# Calculated density and mean nearest-neighbour distance for crystals of three elements

For 18 crystals of three elements, density and mean nearest-neighbour distance were calculated with MACE-MPA-0 in MACE. The table sums up what came out. Unlike the other columns, mean atomic mass follows from the chemical formula alone.

```json
[
  {"crystal": "FeNi3B4 (Cm)", "density (g/cm³)": 7.23, "mean atomic mass (u)": 34.40, "mean nearest-neighbour distance (Å)": 1.934},
  {"crystal": "TaSi3C4 (P3m1)", "density (g/cm³)": 5.63, "mean atomic mass (u)": 39.16, "mean nearest-neighbour distance (Å)": 1.938},
  {"crystal": "Hf2SnO6 (C222)", "density (g/cm³)": 4.27, "mean atomic mass (u)": 63.52, "mean nearest-neighbour distance (Å)": 1.945},
  {"crystal": "MgNb2O6 (P4_2/mnm)", "density (g/cm³)": 4.74, "mean atomic mass (u)": 34.01, "mean nearest-neighbour distance (Å)": 2.016},
  {"crystal": "TiAlN2 (P4/nmm)", "density (g/cm³)": 4.67, "mean atomic mass (u)": 25.72, "mean nearest-neighbour distance (Å)": 2.027},
  {"crystal": "Na2Ta4O11 (R-3c)", "density (g/cm³)": 7.50, "mean atomic mass (u)": 55.63, "mean nearest-neighbour distance (Å)": 2.050},
  {"crystal": "ZrMnO3 (R3c)", "density (g/cm³)": 4.94, "mean atomic mass (u)": 38.83, "mean nearest-neighbour distance (Å)": 2.096},
  {"crystal": "WMoN2 (Imm2)", "density (g/cm³)": 12.96, "mean atomic mass (u)": 76.95, "mean nearest-neighbour distance (Å)": 2.165},
  {"crystal": "ZrTiN2 (Pmmn)", "density (g/cm³)": 6.31, "mean atomic mass (u)": 41.78, "mean nearest-neighbour distance (Å)": 2.167},
  {"crystal": "IrMoGe2 (P2_1)", "density (g/cm³)": 11.88, "mean atomic mass (u)": 108.36, "mean nearest-neighbour distance (Å)": 2.487},
  {"crystal": "Ga2CdSe4 (I-4)", "density (g/cm³)": 4.94, "mean atomic mass (u)": 81.11, "mean nearest-neighbour distance (Å)": 2.495},
  {"crystal": "TiNi2Au (Heusler)", "density (g/cm³)": 10.96, "mean atomic mass (u)": 90.56, "mean nearest-neighbour distance (Å)": 2.612},
  {"crystal": "AlIn2Sb3 (Pm)", "density (g/cm³)": 5.08, "mean atomic mass (u)": 103.65, "mean nearest-neighbour distance (Å)": 2.756},
  {"crystal": "InAuPd (P6_3/mmc)", "density (g/cm³)": 12.68, "mean atomic mass (u)": 139.40, "mean nearest-neighbour distance (Å)": 2.763},
  {"crystal": "Pb3Se2S (P-3m1)", "density (g/cm³)": 7.69, "mean atomic mass (u)": 135.27, "mean nearest-neighbour distance (Å)": 3.067},
  {"crystal": "K2SnTe3 (Cmce)", "density (g/cm³)": 4.11, "mean atomic mass (u)": 96.62, "mean nearest-neighbour distance (Å)": 3.069},
  {"crystal": "Sn3Te2S (P-3m1)", "density (g/cm³)": 5.93, "mean atomic mass (u)": 107.23, "mean nearest-neighbour distance (Å)": 3.076},
  {"crystal": "RbKAu2 (Heusler)", "density (g/cm³)": 6.23, "mean atomic mass (u)": 129.63, "mean nearest-neighbour distance (Å)": 3.554}
]
```

Sorting by mean atomic mass mostly sorts by mean nearest-neighbour distance as well: crystals with a higher mean atomic mass generally show a larger mean nearest-neighbour distance. Hf2SnO6 and ZrMnO3 are a case where it does not hold. Hf2SnO6 has 63.52 u for mean atomic mass and ZrMnO3 has 38.83 u, yet the mean nearest-neighbour distance of Hf2SnO6 is smaller, at 1.945 Å against 2.096 Å. The largest mean nearest-neighbour distance in the table belongs to RbKAu2, at 3.554 Å, and the smallest to FeNi3B4, at 1.934 Å.